## Calculated transverse speed of sound, bulk modulus and Poisson's ratio for crystals of space group P2/m

We look at 9 crystals of space group P2/m in this table. The transverse speed of sound, bulk modulus and Poisson's ratio were calculated with SevenNet-l3i5, using SevenNet. Mean atomic mass comes straight from the chemical formula, not from the calculations.

<table>
<tr><th>crystal</th><th>mean atomic mass (u)</th><th>transverse speed of sound (km/s)</th><th>bulk modulus (GPa)</th><th>Poisson's ratio</th></tr>
<tr><td>TaNbMo2</td><td>116.4</td><td>2.0</td><td>222</td><td>0.406</td></tr>
<tr><td>Fe2NiIr</td><td>90.7</td><td>2.6</td><td>291</td><td>0.372</td></tr>
<tr><td>TiMo3</td><td>83.9</td><td>2.1</td><td>216</td><td>0.416</td></tr>
<tr><td>TiNbMo2</td><td>83.2</td><td>1.9</td><td>178</td><td>0.423</td></tr>
<tr><td>CoNiRu2</td><td>79.9</td><td>2.6</td><td>228</td><td>0.360</td></tr>
<tr><td>Co2NiCu</td><td>60.0</td><td>3.0</td><td>200</td><td>0.328</td></tr>
<tr><td>SrNb2C2</td><td>59.5</td><td>1.9</td><td>99</td><td>0.404</td></tr>
<tr><td>Hf2TiTaO8</td><td>59.5</td><td>3.1</td><td>185</td><td>0.311</td></tr>
<tr><td>AlGaSnO5</td><td>36.9</td><td>3.6</td><td>150</td><td>0.298</td></tr>
</table>

The highest bulk modulus belongs to Fe2NiIr (291 GPa). The lowest bulk modulus belongs to SrNb2C2 (99 GPa). Compare the bulk modulus with the mean atomic mass. On the whole, a higher bulk modulus comes with a higher mean atomic mass.

Take CoNiRu2 and TiMo3. The bulk modulus of CoNiRu2 is higher, 228 GPa against 216 GPa. But its mean atomic mass is lower, 79.9 u against 83.9 u. Co2NiCu against TiNbMo2 breaks the tendency too. The bulk modulus is 200 GPa for Co2NiCu and 178 GPa for TiNbMo2, so Co2NiCu has the higher bulk modulus. Even so, Co2NiCu has the lower mean atomic mass, with 60.0 u against 83.2 u. Among the crystals that contain nickel, 3 in all, the mean bulk modulus is 240 GPa. Among the others it is 175 GPa.